**A table of Young's modulus, elastic constant C11 and formation energy for crystals of three elements**

Here we look at 11 crystals of three elements. For each one, vdW-DF calculations in SIESTA gave the Young's modulus, elastic constant C11 and formation energy shown in the table.

| crystal | structure | Young's modulus (GPa) | C11 (GPa) | formation energy (eV/atom) |
|---|---|---|---|---|
| MgTaO3 | cubic perovskite | 111 | 355 | -2.5531 |
| TaZnO3 | cubic perovskite | 171 | 374 | -2.2637 |
| TaHgO3 | cubic perovskite | 183 | 346 | -2.2471 |
| HfNbC2 | P4/mmm | 458 | 499 | -0.8869 |
| Al2PN | P3m1 | 152 | 176 | -0.8745 |
| ZrNbC2 | P4/mmm | 435 | 471 | -0.8502 |
| ZnSiN2 | R3m | 217 | 295 | -0.6296 |
| HfTaC2 | P-4m2 | 183 | 286 | -0.4526 |
| LaZnAg | P-6m2 | 54 | 91 | -0.3643 |
| LiIn2Ir | Heusler | 83 | 105 | -0.2393 |
| LiLaAg | P-6m2 | 36 | 56 | -0.1870 |

The highest elastic constant C11 in the table belongs to HfNbC2 (499 GPa), the lowest to LiLaAg (56 GPa). Where the elastic constant C11 is higher, the Young's modulus is usually higher too. One pair that goes against it is MgTaO3 (elastic constant C11 355 GPa, Young's modulus 111 GPa) and HfTaC2 (elastic constant C11 286 GPa, Young's modulus 183 GPa). MgTaO3 has the higher elastic constant C11, yet its Young's modulus is lower. Likewise, TaZnO3 has a higher elastic constant C11 than ZnSiN2 (374 GPa and 295 GPa), while its Young's modulus is lower (171 GPa and 217 GPa).